**Summary of calculated distance to the site's neighbours and maximum gap near the Fermi level in tin-doped crystals**

For 17 tin-doped crystals, the table gives the distance to the site's neighbours and maximum gap near the Fermi level. These are calculated values, obtained with PBEsol in the unnamed plane-wave code.

| crystal | crystal structure | defect | mean distance to neighbours (Å) | max. gap near the Fermi level (eV) |
|---|---|---|---|---|
| PbTe | rock salt | Sn-doped, cell of 32 atoms | 3.180 | 0.42 |
| Li3P | P6_3/mmc | Sn-doped, +2% biaxial strain in the (0001) plane, cell of 72 atoms | 2.776 | 0.40 |
| ZnS | zinc blende | Sn-doped, cell of 32 atoms | 2.701 | 1.07 |
| AlAs | wurtzite | Sn-doped, cell of 48 atoms | 2.669 | 1.16 |
| Al3In2As5 | Imm2 | Sn-doped, cell of 30 atoms | 2.662 | 0.51 |
| Al5SbAs3P | R3m | Sn-doped, cell of 40 atoms | 2.584 | 0.34 |
| Ga5AsP4 | Cm | Sn-doped, cell of 30 atoms | 2.539 | 1.23 |
| Y3InN4 | I4/mmm | Sn-doped, cell of 32 atoms | 2.397 | 0.34 |
| BP | wurtzite | Sn-doped, cell of 72 atoms | 2.338 | 0.76 |
| AlBO3 | R-3c | Sn-doped, cell of 40 atoms | 2.187 | 3.08 |
| YGaO3 | Pnma | Sn-doped, cell of 40 atoms | 2.118 | 3.39 |
| In2Ag3BiO6 | C2/m | Sn-doped, cell of 36 atoms | 2.113 | 1.72 |
| Al2GaInN4 | P-42m | Sn-doped, +1% biaxial strain in the (001) plane, cell of 32 atoms | 2.105 | 1.53 |
| ScFeBi2O6 | R3 | Sn-doped, cell of 40 atoms | 2.072 | 1.04 |
| LaTaO4 | Cmc2_1 | Sn-doped, cell of 24 atoms | 2.054 | 3.27 |
| ZrO2 | P4_2/nmc | Sn-doped, cell of 48 atoms | 2.013 | 4.04 |
| Ba3Nb2O8 | R-3m | Sn-doped, cell of 26 atoms | 1.953 | 3.69 |

Averaged over the 7 crystals that contain oxygen, the maximum gap near the Fermi level is 2.89 eV. For the rest of the table it is 0.78 eV. The maximum gap near the Fermi level and the distance to the site's neighbours tend to move in opposite directions, so a larger maximum gap near the Fermi level usually comes with a smaller distance to the site's neighbours. Compare Sn-doped ZnS and Sn-doped Y3InN4. The maximum gap near the Fermi level is larger for Sn-doped ZnS (1.07 eV against 0.34 eV), but the distance to the site's neighbours of Sn-doped ZnS is larger (2.701 Å against 2.397 Å), contrary to the trend. Sn-doped AlBO3 and Sn-doped ScFeBi2O6 also go against the tendency. The maximum gap near the Fermi level of Sn-doped AlBO3 is larger (3.08 eV against 1.04 eV), but its distance to the site's neighbours (2.187 Å) is larger than that of Sn-doped ScFeBi2O6 (2.072 Å).